For this exercise we took 14 crystals that contain hafnium and calculated their elastic constant C13, elastic constant C12, shear modulus and elastic constant C11 with PET-OMat-S, using UPET. The results are in the table.

| crystal | structure | C13 (GPa) | C12 (GPa) | shear modulus (GPa) | C11 (GPa) |
|---|---|---|---|---|---|
| HfCrCN | P3m1 | 161.3 | 147.05 | 183.1 | 516.72 |
| HfTiNb2C4 | R3m | 159.6 | 142.11 | 168.6 | 477.09 |
| HfNb4C5 | R-3m | 181.0 | 152.95 | 162.1 | 476.37 |
| Hf2Ti2CrC5 | R-3m | 131.7 | 140.32 | 151.6 | 429.52 |
| HfVN2 | P-3m1 | 197.9 | 69.68 | 134.0 | 377.97 |
| Zr4HfN5 | I4/m | 115.3 | 145.19 | 130.4 | 458.87 |
| Hf2Nb2CrN5 | I4/mmm | 138.3 | 204.38 | 101.9 | 386.00 |
| HfPdRuSi2 | I-4m2 | 112.7 | 154.97 | 83.7 | 268.65 |
| HfNiRuSi2 | I-4m2 | 132.2 | 153.78 | 81.2 | 261.07 |
| HfMnNi2O6 | R3 | 103.1 | 139.04 | 79.4 | 299.75 |
| NaLiHfWO6 | R3 | 69.2 | 38.86 | 78.0 | 210.92 |
| Hf3NbFe8 | P3m1 | 71.4 | 56.86 | 63.2 | 189.87 |
| HfZn2Al | P4/mmm | 68.5 | 80.21 | 58.5 | 162.41 |
| HfSeS | R3m | 21.5 | 26.50 | 27.0 | 86.04 |

When we sorted the crystals by elastic constant C11, the shear modulus mostly rose along with it: where the elastic constant C11 was higher, the shear modulus was usually higher too. Not all crystals followed this. Compared with Hf2Ti2CrC5, Zr4HfN5 had a higher elastic constant C11, 458.87 GPa against 429.52 GPa, and still a lower shear modulus, 130.4 GPa against 151.6 GPa. Of all the crystals, HfCrCN had the highest shear modulus (183.1 GPa), while HfSeS had the lowest (27.0 GPa). We split the table into two groups. The 4 crystals that contain carbon had a mean shear modulus of 166.3 GPa, and the rest had a mean of 83.7 GPa.